Listed below are 12 crystals of space group I4/mmm together with their elastic constant C33, maximum zone-centre phonon frequency without LO shift and formation energy. These quantities were computed with PET-OMat-S, and the calculations were run in UPET.

```
crystal     C33 (GPa)  max. phonon at Γ, no LO shift (cm⁻¹)  formation energy (eV/atom)
NiMo2           266.1                                198.98                      0.2099
Al3Sb            63.3                                208.94                      0.2006
Nb2V            214.1                                193.79                      0.0566
Ga2TeS2          84.5                                229.38                     -0.0037
Fe4Pt           203.2                                280.81                     -0.0610
Ag5Au4          124.3                                141.03                     -0.0640
TiAgGe          170.1                                264.22                     -0.2519
Ta2NbMo2C5      589.5                                633.58                     -0.3035
ZrV2C3          479.5                                702.80                     -0.4674
ScAl8Co4        257.3                                415.59                     -0.5105
Hf3C2N          522.7                                615.39                     -1.3332
Hf4NbN5         500.4                                564.39                     -1.6462
```

Of all the entries, Ta2NbMo2C5 shows the highest elastic constant C33 (589.5 GPa), while Al3Sb shows the lowest elastic constant C33 (63.3 GPa). A higher elastic constant C33 is, for the most part, accompanied by a higher maximum zone-centre phonon frequency without LO shift. A counterexample is provided by NiMo2 and Fe4Pt. With an elastic constant C33 of 266.1 GPa, NiMo2 exceeds the 203.2 GPa of Fe4Pt in this respect, yet its maximum zone-centre phonon frequency without LO shift is lower: 198.98 cm⁻¹, as opposed to 280.81 cm⁻¹ for Fe4Pt. On average, the elastic constant C33 is 530.6 GPa for the 3 crystals that contain carbon and 209.3 GPa for the others.